Density of states near the Fermi level, minimum optical phonon frequency and density across crystals of space group I4mm

Here 12 crystals of space group I4mm appear with their density of states near the Fermi level, minimum optical phonon frequency and density, each computed with r2SCAN using the unnamed plane-wave code.

```
crystal   DOS within 0.2 eV of the Fermi level (states/eV per atom)  min. optical phonon at Γ (cm⁻¹)  density (g/cm³)
TiAlCu                                                        0.652                           188.90              5.4
Ti2NbC2N                                                      0.341                           208.71              6.1
ZrTi3Ge2                                                      0.956                           117.34              6.1
SrCuGe3                                                       0.209                            98.09              6.1
Ti3NbGe2                                                      0.737                           117.23              6.5
LaAl3Pt                                                       0.461                            80.29              6.8
BaPtSi3                                                       0.328                           117.59              7.0
In4BiSb3                                                      0.311                            33.08              7.0
TiNbMo                                                        1.329                           127.87              7.8
HfTi2C2N                                                      0.241                           181.86              8.0
Ti3TaGe2                                                      0.696                           107.30              8.1
TiAlIr                                                        0.741                           181.88              9.9
```

TiAlIr has the highest density in the table, 9.9 g/cm³, and TiAlCu the lowest, 5.4 g/cm³. Sorting by the density leaves the density of states near the Fermi level without any clear pattern. Nearly equal densities, 8.0 g/cm³ for HfTi2C2N and 8.1 g/cm³ for Ti3TaGe2, come with densities of states near the Fermi level that differ clearly, 0.241 states/eV per atom and 0.696 states/eV per atom.